This table contains 13 crystals that contain nickel. Their band gap and maximum atomic spin moment were computed in VASP 6.6.1 with mBJ. Prior to these calculations, all structures were relaxed with PBEsol. The values of mean atomic mass were obtained from the formula, not from the calculations.

```
crystal	structure	band gap (eV)	max. spin moment of an atom (μB)	mean atomic mass (u)
NiCO3	R-3c	5.226	1.813	24
MgNiF4	Cmmm	6.505	1.872	26
Ni3P2O8	P2_1/c	4.932	1.835	28
MgNiO2	R-3m	4.924	1.767	29
Ti2MnNiO6	R3	1.704	4.485	31
TiNiO3	R-3	2.966	1.763	31
TiNi4SiO8	F-43m	3.369	1.762	31
TiNi4GeO8	F-43m	3.319	1.762	35
NiO	R-3m	4.473	1.717	37
TiNi4SnO8	F-43m	2.534	1.760	38
ZnNi3O4	R-3m	3.712	1.726	38
Ni3TeO6	R3	1.895	1.787	40
InNi2SbO6	R3	2.108	1.763	45
```

For MgNiF4 a band gap of 6.505 eV was obtained, the largest in the set, and for Ti2MnNiO6 one of 1.704 eV, the smallest. A tendency is seen for the mean atomic mass to fall as the band gap rises: a larger band gap mostly goes with a lower mean atomic mass. An exception is found in ZnNi3O4 and Ti2MnNiO6: the band gap of ZnNi3O4 is larger (3.712 eV against 1.704 eV), yet its mean atomic mass is higher (38 u against 31 u). A further exception is found for NiO and TiNiO3: the band gap of NiO is larger (4.473 eV against 2.966 eV), yet its mean atomic mass is higher (37 u against 31 u). Averaged over the 5 crystals that contain titanium, the band gap is 2.778 eV, while the remaining crystals average 4.222 eV.